**How crystals of three elements compare in net spin moments per atom**

Calculations with LDA in Quantum ESPRESSO 7.5 supply the net spin moments per atom of 18 crystals of three elements, which the following table sets side by side. A prior relaxation with r2SCAN fixes the crystal structures used here. One column, the mean atomic mass, stands apart: the formula determines it, not the calculations.

\begin{tabular}{lrrr}
\hline
crystal & structure & mean atomic mass (u) & net moment per atom (μB) \\
\hline
FeCO3 & R-3c & 23.17 & 0.800 \\
Ti3VO8 & Cmmm & 26.88 & 0.083 \\
TiV3O8 & P2/m & 27.39 & 0.238 \\
Fe2PO5 & I4\_1/amd & 27.83 & 0.000 \\
TiMnO3 & R-3 & 30.16 & 1.000 \\
MnFeO3 & R3c & 31.76 & 0.000 \\
Cr2CoO4 & spinel & 32.42 & 0.428 \\
TiNbO4 & I-4m2 & 34.13 & 0.090 \\
V3MoO6 & R3 & 34.48 & 0.304 \\
ZrCrO3 & Pnma & 38.24 & 0.798 \\
VSnO4 & Cmmm & 38.94 & 0.166 \\
V4GaS8 & F-43m & 40.77 & 0.001 \\
Cs2CoF6 & Fm-3m & 48.75 & 0.523 \\
VW3O8 & Cmmm & 60.87 & 0.079 \\
TiAlAg2 & P4/mmm & 72.65 & 0.000 \\
MnCoPd6 & P4/mmm & 94.05 & 0.948 \\
MnCo2Pb & Heusler & 95.00 & 1.273 \\
RbMnBi & P4/nmm & 116.46 & 0.000 \\
\hline
\end{tabular}

The mean atomic masses scatter without a clear trend when we order the crystals by net spin moment per atom.